Consider the 9 crystals that contain selenium in the table below, whose band gap, mean nearest-neighbour distance and density have been obtained from r2SCAN+rVV10 calculations run in VASP.

| crystal | structure | band gap (eV) | mean nearest-neighbour distance (Å) | density (g/cm³) |
|---|---|---|---|---|
| Pb2TeSe | P4/mmm | 0.3 | 3.1638 | 8.139 |
| Ge2Sb2Se5 | P3m1 | 0.0 | 2.7424 | 5.870 |
| Sn2Se3S | P3m1 | 0.0 | 2.7322 | 5.754 |
| TaTl3Se4 | I-43m | 2.4 | 2.7095 | 7.517 |
| Mo4Te7Se | P3m1 | 0.5 | 2.6941 | 7.479 |
| PtSn4Se10 | P-3m1 | 0.2 | 2.6751 | 6.380 |
| CdSnSe2 | P-6m2 | 0.0 | 2.6678 | 4.744 |
| W2Te3Se | P3m1 | 0.8 | 2.6665 | 9.387 |
| TiSn3Se7S | Pm | 0.0 | 2.6210 | 5.462 |

A similar density does not guarantee a similar band gap. For TaTl3Se4 and Mo4Te7Se the density is 7.517 g/cm³ and 7.479 g/cm³, but the band gap is 2.4 eV and 0.5 eV. If we order the crystals by density, the band gap mostly increases along the list, so a higher density tends to come with a larger band gap. Pb2TeSe and TaTl3Se4 go against this tendency. Pb2TeSe has the higher density (8.139 g/cm³ against 7.517 g/cm³), yet its band gap is smaller: 0.3 eV against 2.4 eV. The 4 crystals that contain tin have a mean band gap of 0.1 eV, while the others average 0.8 eV.